The density of states near the Fermi level and Fermi velocity reported here for 7 crystals of two elements are calculated values. They were obtained with Quantum ESPRESSO, using PBE+D3. Structural relaxation was carried out with PBEsol before the calculations reported here. The mean atomic mass is given for reference and is derived from the chemical formula alone.

| crystal | structure | mean atomic mass (u) | DOS within 0.2 eV of the Fermi level (states/eV per atom) | mean Fermi velocity (×10⁵ m/s) |
|---|---|---|---|---|
| SnP | WC type | 75 | 0.382 | 10.486 |
| GaP | rock salt | 50 | 0.530 | 8.210 |
| LaMg3 | Fm-3m | 53 | 0.478 | 5.901 |
| CaGe2 | I4/mmm | 62 | 0.413 | 9.031 |
| CuSe | zinc blende | 71 | 0.779 | 5.427 |
| SnP | rock salt | 75 | 0.317 | 13.911 |
| SnP | I4mm | 75 | 0.249 | 13.562 |

The Fermi velocity ranges from 5.427 ×10⁵ m/s for CuSe to 13.911 ×10⁵ m/s for SnP (rock salt). Where the density of states near the Fermi level is higher, the Fermi velocity is mostly lower. One deviation from the trend is found when GaP is compared with LaMg3: with a higher density of states near the Fermi level (0.530 states/eV per atom against 0.478 states/eV per atom), GaP nevertheless has a Fermi velocity that is higher (8.210 ×10⁵ m/s against 5.901 ×10⁵ m/s). Among the crystals in the table, 3 contain tin. Their mean Fermi velocity is 12.653 ×10⁵ m/s, while that of the others is 7.142 ×10⁵ m/s.